**Manganese-doped crystals that contain oxygen, change in volume per atom and gap between filled and empty levels from calculation**

We report calculated change in volume per atom and gap between filled and empty levels for 10 manganese-doped crystals that contain oxygen. Calculations used PBEsol in VASP 6.6.1.

| crystal | crystal structure | defect | change in volume (%) | gap between filled and empty levels (eV) |
|---|---|---|---|---|
| Al2CoO4 | spinel | Mn-doped, cell of 28 atoms | 0.9 | 0.81 |
| RbCuO | I4/mmm | Mn-doped, cell of 36 atoms | 1.0 | 0.62 |
| ZnGa2O4 | spinel | Mn-doped, cell of 28 atoms | 0.8 | 0.56 |
| AlCuO2 | R-3m | Mn-doped, cell of 28 atoms | 0.7 | 0.14 |
| CuCrO2 | C2/m | Mn-doped, cell of 32 atoms | 0.6 | 0.14 |
| AlGaCu2O4 | P-3m1 | Mn-doped, cell of 32 atoms | 0.5 | 0.02 |
| CuRhO2 | R-3m | Mn-doped, cell of 28 atoms | -0.8 | 0.00 |
| MgZn3O4 | P3m1 | Mn-doped, cell of 32 atoms | 0.6 | 0.00 |
| Cu2O | Pn-3m | Mn-doped, cell of 24 atoms | 0.9 | 0.00 |
| MgZn2CdO4 | Amm2 | Mn-doped, cell of 32 atoms | 0.3 | 0.00 |

Crystals with a larger gap between filled and empty levels tend to have a larger change in volume per atom. Mn-doped CuCrO2 deviates from this trend: its gap between filled and empty levels (0.14 eV) exceeds that of Mn-doped Cu2O (0.00 eV), yet its change in volume per atom (0.6 %) is smaller than that of Mn-doped Cu2O (0.9 %).